The densities of states near the Fermi level shown here for 9 crystals that contain oxygen come from PBEsol calculations run in Quantum ESPRESSO. No calculation is needed for the mean atomic mass, since the formula fixes it.

| crystal | structure | mean atomic mass (u) | DOS within 0.2 eV of the Fermi level (states/eV per atom) |
|---|---|---|---|
| Zn4Fe4CO | Pmmm | 51 | 0.743 |
| Mg2Cu3O5 | I-4m2 | 32 | 0.729 |
| Fe4CoO5 | I4/mmm | 36 | 0.656 |
| CdCoPb2O4 | P4/mmm | 81 | 0.588 |
| CoPO3 | P4mm | 28 | 0.533 |
| ZnFeO2 | P4/mmm | 38 | 0.464 |
| CuSnO2 | P4/nmm | 54 | 0.324 |
| Sr2TiVO6 | P4/mmm | 37 | 0.253 |
| Ca2TiNbO6 | Pmm2 | 32 | 0.209 |

Zn4Fe4CO comes out on top for density of states near the Fermi level with 0.743 states/eV per atom, while Ca2TiNbO6 sits at the bottom with 0.209 states/eV per atom. The density of states near the Fermi level doesn't follow the mean atomic mass in any obvious pattern across this table. Calculations like these don't show whether all of these crystals can actually be made, and some of them exist only on paper.